## Band gaps for a set of crystals that contain germanium

This table gives the band gaps of 13 crystals that contain germanium. The figures were calculated, using PBE+D3 within Quantum ESPRESSO. Before these calculations, the structures were relaxed using PBE, which is not the method used for the values here. Unlike the other columns, the mean atomic mass is fixed by the formula and was not computed.

| crystal | band gap (eV) | mean atomic mass (u) |
|---|---|---|
| Si2GeO6 (C222) | 4.51 | 25 |
| Si2GeO6 (C2) | 4.57 | 25 |
| Si2GeN4 (Cc) | 3.22 | 26 |
| SiGeO4 (P2_1/c) | 2.70 | 27 |
| Mg4SiGe (R-3m) | 0.17 | 33 |
| Mg2GeSnO6 (R3) | 2.99 | 34 |
| GeO2 (P4_2/mnm) | 1.24 | 35 |
| GeO2 (P6_222) | 3.04 | 35 |
| Si2GeC (P-4m2) | 0.00 | 35 |
| SiGe5N8 (I-4) | 2.01 | 36 |
| Mg2Ge (antifluorite) | 0.15 | 40 |
| GeSe2 (I-42d) | 1.61 | 77 |
| GeSn2C (P-4m2) | 0.00 | 81 |

As a general trend, a crystal with a larger band gap tends to have a lower mean atomic mass. One case running against this is GeSe2, whose band gap (1.61 eV) exceeds that of Si2GeC (0.00 eV) while its mean atomic mass (77 u) is higher than that of Si2GeC (35 u). Averaged over the 6 crystals that contain oxygen, the band gap is 3.18 eV. For the remaining crystals it is 1.02 eV.